**Crystals that contain gallium: calculated Poisson's ratio, transverse speed of sound and mean nearest-neighbour distance**

The entries of the following table give the Poisson's ratio, transverse speed of sound and mean nearest-neighbour distance of 19 crystals that contain gallium, as computed with PET-OMat-S in UPET.

| crystal | structure | Poisson's ratio | transverse speed of sound (km/s) | mean nearest-neighbour distance (Å) |
|---|---|---|---|---|
| V6GaPb | Pm-3 | 0.4365 | 1.5 | 2.40 |
| Hf3Zn2Ga3Co | P-6 | 0.3636 | 1.8 | 2.58 |
| Ta3ZnGa | Cmmm | 0.2685 | 2.7 | 2.57 |
| Al5GaAsPN4 | P3 | 0.2566 | 4.5 | 1.99 |
| Ga2In2Sb3As | Cm | 0.2703 | 2.1 | 2.64 |
| Al6GaSb7 | I-4m2 | 0.2567 | 2.6 | 2.70 |
| Sc3GaIn2N6 | Pm | 0.2822 | 3.6 | 2.22 |
| LaGaAu | P6_3/mmc | 0.3358 | 1.6 | 2.89 |
| MgGaB2C2 | Pmm2 | 0.2773 | 4.0 | 1.87 |
| GaCd3N | Pm-3m | 0.4295 | 1.2 | 2.52 |
| Al3GaOs2 | C2 | 0.2681 | 3.1 | 2.60 |
| Sc4AlGaN6 | C2/m | 0.2363 | 5.3 | 2.15 |
| Ga5As4P | I-4 | 0.2367 | 2.9 | 2.44 |
| AlGa5Sb6 | Cm | 0.2413 | 2.3 | 2.69 |
| GaInP2 | P3m1 | 0.2608 | 2.9 | 2.44 |
| YGaInAs3 | C2/m | 0.3426 | 1.9 | 2.78 |
| Sc3Al4GaN8 | R-3m | 0.2336 | 5.7 | 2.10 |
| VGaC2 | P3m1 | 0.3503 | 3.2 | 1.92 |
| AlGaIn2As2P2 | Pmm2 | 0.2659 | 2.8 | 2.48 |

At 5.7 km/s, the transverse speed of sound of Sc3Al4GaN8 is highest among these crystals, and at 1.2 km/s, that of GaCd3N is lowest. On the whole, the transverse speed of sound runs against the mean nearest-neighbour distance, with crystals of larger mean nearest-neighbour distance mostly showing a lower transverse speed of sound. Comparing Al3GaOs2 with V6GaPb shows a departure from the tendency: Al3GaOs2 has the larger mean nearest-neighbour distance (2.60 Å versus 2.40 Å) but the higher transverse speed of sound (3.1 km/s versus 1.5 km/s). Taking the 3 crystals that contain scandium as one group, their mean transverse speed of sound comes to 4.9 km/s, against 2.6 km/s for all other crystals in the table.